The values in this table were calculated, not taken from elsewhere: density of states near the Fermi level and density for 6 crystals of space group P3m1, from r2SCAN+rVV10 runs in VASP. The mean atomic mass did not need a calculation and simply followed from the chemical formula.

| crystal | mean atomic mass (u) | DOS within 0.2 eV of the Fermi level (states/eV per atom) | density (g/cm³) |
|---|---|---|---|
| Fe2CoPd | 69.3 | 0.608 | 9.10 |
| NbWSe2S2 | 83.1 | 0.448 | 6.85 |
| ZrWSe4 | 98.5 | 0.303 | 7.02 |
| PtMoTe2S2 | 101.7 | 0.491 | 7.82 |
| TaNbMo | 123.3 | 0.902 | 11.99 |
| ReSnTe4 | 135.9 | 0.776 | 7.87 |

Crystals with a higher density of states near the Fermi level mostly had a higher density as well. This did not hold for NbWSe2S2 compared with ZrWSe4. With a higher density of states near the Fermi level of 0.448 states/eV per atom against 0.303 states/eV per atom, NbWSe2S2 still had a lower density, 6.85 g/cm³ against 7.02 g/cm³. In terms of density of states near the Fermi level, TaNbMo was at the top with 0.902 states/eV per atom and ZrWSe4 at the bottom with 0.303 states/eV per atom.